## Results for crystals with the zinc-blende structure: band gaps

For 12 crystals with the zinc-blende structure, the band gaps were calculated with LDA using PySCF, and the results are given below. Before these calculations, all structures had been relaxed with r2SCAN. Unlike the other columns, the mean atomic mass comes directly from the formula, not from the calculations.

```
crystal,mean atomic mass (u),band gap (eV)
InSb,118,0.00
AlSb,74,1.25
AgBr,94,0.48
HgSe,140,0.00
GaN,42,1.68
SiGe,50,0.55
LiF,13,7.61
LiBr,43,4.59
AlP,29,1.56
HgTe,164,0.00
CdTe,120,0.43
CdSe,96,0.28
```

As a tendency, mean atomic mass and band gap move in opposite directions across these crystals. Against this tendency, LiBr combines a higher mean atomic mass than AlP (43 u against 29 u) with a band gap that is larger (4.59 eV against 1.56 eV).